For 15 crystals of two elements, we collect here the Poisson's ratio and maximum zone-centre phonon frequency without LO shift as calculated with PBE using VASP.

| crystal | Poisson's ratio | max. phonon at Γ, no LO shift (cm⁻¹) |
|---|---|---|
| Si3Sn (P-4m2) | 0.23 | 442 |
| GaP (zinc blende) | 0.23 | 344 |
| Sb7As (R3m) | 0.24 | 171 |
| LaMg (CsCl type) | 0.25 | 194 |
| AlSb (wurtzite) | 0.26 | 311 |
| La3Sn (Cu3Au type) | 0.27 | 103 |
| ScAl (CsCl type) | 0.28 | 279 |
| ZnS (zinc blende) | 0.29 | 261 |
| ZrRu (CsCl type) | 0.31 | 182 |
| FeRh (CsCl type) | 0.33 | 184 |
| CoCu2 (I4/mmm) | 0.34 | 236 |
| MgPd3 (Cu3Au type) | 0.36 | 246 |
| InPt2 (cubic Laves) | 0.41 | 229 |
| Fe3Pt (Cu3Au type) | 0.42 | 270 |
| WC (zinc blende) | 0.45 | 596 |

Among these crystals, WC has the highest maximum zone-centre phonon frequency without LO shift at 596 cm⁻¹, while La3Sn has the lowest at 103 cm⁻¹. Within this table, the Poisson's ratio and the maximum zone-centre phonon frequency without LO shift show no clear relation to each other.